**Crystals that contain sulfur compared by density and formation energy**

For each of 8 crystals that contain sulfur the table gives density and formation energy from SCAN calculations run in VASP 6.6.1.

```
crystal            density (g/cm³)  formation energy (eV/atom)
Hg2TeS (P3m1)                 7.78                     -0.1226
Ge2Sn2Se3S (R-3m)             5.67                     -0.2594
BeSO4 (I-4)                   2.52                     -2.0937
Ge4Se3S (Pmmm)                5.40                     -0.1802
K3SbS4 (I-43m)                2.66                     -1.0553
Sn2Pb3S5 (C2/m)               6.62                     -0.5318
AlInS3 (Cm)                   3.77                     -0.9532
CaMgCo4S8 (F-43m)             3.77                     -0.8635
```

Hg2TeS has the highest formation energy in the table (-0.1226 eV/atom), and BeSO4 has the lowest formation energy (-2.0937 eV/atom). In this table, a higher formation energy usually comes with a higher density. The tendency fails for Ge4Se3S compared with Sn2Pb3S5. Its formation energy is higher (-0.1802 eV/atom against -0.5318 eV/atom), but its density is lower (5.40 g/cm³ against 6.62 g/cm³).